## Computed minimum direct gap and formation energy of crystals of space group I4/m

Calculated minimum direct gap and formation energy for 10 crystals of space group I4/m are given in the table. The calculations used r2SCAN as implemented in the unnamed plane-wave code. Note that the mean atomic mass column comes from the chemical formula, not from the calculations.

```
crystal    mean atomic mass (u)  minimum direct gap (eV)  formation energy (eV/atom)
Sr2TiPbO6                 52.63                    2.202                       −2.66
Ba2SnPbO6                 69.66                    0.638                       −2.18
Ca2ZrSnO6                 38.61                    4.968                       −2.99
Sr2TaGaO6                 52.19                    4.609                       −3.05
Sr2HfTiO6                 49.76                    3.201                       −3.54
MgZn2WO6                  43.49                    2.264                       −1.92
LuSc4N5                   42.48                    1.012                       −2.16
Ba4SrO5                   71.69                    2.531                       −2.79
Ba4CaO5                   66.94                    2.572                       −2.79
Sr2ZrSnO6                 48.12                    4.836                       −3.05
```

There is a general tendency for the minimum direct gap to be smaller in crystals whose formation energy is higher, with some departures. Compare Ca2ZrSnO6 with Sr2HfTiO6. The formation energy is −2.99 eV/atom for Ca2ZrSnO6 and −3.54 eV/atom for Sr2HfTiO6, so it is higher for Ca2ZrSnO6, yet the minimum direct gap of Ca2ZrSnO6, 4.968 eV, is larger than the 3.201 eV of Sr2HfTiO6. The same departure from the tendency appears for MgZn2WO6 and Ba2SnPbO6. Although MgZn2WO6 has the higher formation energy of the two (−1.92 eV/atom versus −2.18 eV/atom), its minimum direct gap is larger: 2.264 eV against 0.638 eV.